## Crystals of four elements compared by effective hole mass, minimum direct gap and formation energy

We calculate the effective hole mass, minimum direct gap and formation energy of 12 crystals of four elements. We use AM05 and run the calculations in VASP. The table below shows the results.

```
crystal	hole mass (mₑ)	minimum direct gap (eV)	formation energy (eV/atom)
Mg2Ag2CS (P4mm)	0.317	0.42	0.18
Na2Mg2CS (P4mm)	0.956	0.88	-0.15
Al2GaSb2As (P3m1)	0.127	0.41	-0.16
Al4CdAs4Te (R3m)	0.326	0.76	-0.34
AlGaAu2S4 (I-4)	0.236	0.38	-0.42
Al4CdAs4S (R3m)	0.282	1.50	-0.45
Na3Tl2Ag3Se4 (Cm)	0.931	1.15	-0.46
Ga2CuPS2 (I-4m2)	0.302	0.49	-0.49
YAl2InN4 (Cm)	1.587	2.01	-0.88
Hf4PdPt3Ge4 (P-43m)	0.367	0.93	-0.92
Ti2Pt2SiGe (P-4m2)	0.705	0.88	-0.93
Na2AlGaS4 (I-4)	0.743	3.19	-1.03
```

The minimum direct gap and the effective hole mass tend to rise together. A larger minimum direct gap usually goes with a larger effective hole mass. Na2Mg2CS has a minimum direct gap of 0.88 eV and an effective hole mass of 0.956 mₑ. Al4CdAs4S has a larger minimum direct gap, 1.50 eV. Its effective hole mass, 0.282 mₑ, is nonetheless smaller. This pair goes against the trend.